Listed are 11 point defects in crystals that contain oxygen. For each, distance to the site's neighbours and change in volume per atom were calculated with PBEsol, using the unnamed plane-wave code.

| crystal | crystal structure | defect | mean distance to neighbours (Å) | change in volume (%) |
|---|---|---|---|---|
| ZnCdO2 | P-4m2 | Al-doped, cell of 32 atoms | 1.7999 | −0.668 |
| IrO2 | Pa-3 | 25% Al | 1.9334 | −3.244 |
| Ta2O5 | Cmmm | 10% H | 1.9545 | 0.012 |
| MgZn3O4 | Cm | Mn-doped, cell of 48 atoms | 2.0175 | 0.381 |
| Mg2Pd3O8 | P6_3mc | Au-doped, cell of 26 atoms | 2.1133 | 1.332 |
| CuScO2 | P6_3/mmc | 6.25% P | 2.1324 | 0.567 |
| MgCu2O3 | Pmmn | Ag-doped, cell of 48 atoms | 2.1562 | 1.228 |
| Al4CO4 | Cmc2_1 | 12.5% S | 2.2055 | 5.010 |
| ZrO2 | I4_1/amd | 5% F | 2.2402 | 0.679 |
| MgAl2O4 | Cmcm | P-doped, cell of 70 atoms | 2.2520 | 2.931 |
| Ba3Nb2O8 | R-3m | 12.5% S | 2.3087 | 9.857 |

A larger change in volume per atom mostly goes with a larger distance to the site's neighbours. Au-doped Mg2Pd3O8 departs from the tendency relative to ZrO2 with 5% F: change in volume per atom 1.332 % against 0.679 %, distance to the site's neighbours 2.1133 Å against 2.2402 Å. Its distance to the site's neighbours is thus smaller although its change in volume per atom is larger. Change in volume per atom: maximum 9.857 % for Ba3Nb2O8 with 12.5% S, minimum −3.244 % for IrO2 with 25% Al.